# Computed minimum optical phonon frequency and shear modulus of crystals that contain molybdenum

We calculate the minimum optical phonon frequency and shear modulus of 12 crystals that contain molybdenum with PBE, using Quantum ESPRESSO, and collect the results below.

```
crystal,min. optical phonon at Γ (cm⁻¹),shear modulus (GPa)
AgMo3 (P4/mmm),137.1,60
AgMo3 (Cu3Au type),146.5,86
WMoSiC (Pmm2),119.7,111
MoSi2 (I4/mmm),266.8,180
MoN (WC type),479.6,172
MoSi3C4 (P3m1),115.2,141
Nb2MoCN2 (P-6m2),155.3,192
TiMo2 (I4/mmm),217.1,87
Ba2CaMoO6 (Fm-3m),-85.0,60
Sr2CaMoO6 (Fm-3m),-179.2,32
ZrMoN2 (P-6m2),124.1,128
MoSi2 (P6_222),191.4,150
```

In general, where the minimum optical phonon frequency is higher, the shear modulus is higher too. AgMo3 (Cu3Au type) and MoSi3C4 go the other way. AgMo3 (Cu3Au type) has the higher minimum optical phonon frequency, 146.5 cm⁻¹ against 115.2 cm⁻¹, and still its shear modulus is lower, 86 GPa against 141 GPa. For the 3 crystals that contain nitrogen, the shear modulus averages 164 GPa. The rest average 101 GPa. At 192 GPa, the shear modulus of Nb2MoCN2 is the highest in the set. Sr2CaMoO6 has the lowest, 32 GPa.

The phonon table reports each imaginary frequency with a minus sign. This signals that the structure, in this form, is not stable. Calculations of this kind do not show whether all of these crystals can be made, and some of them exist only on paper.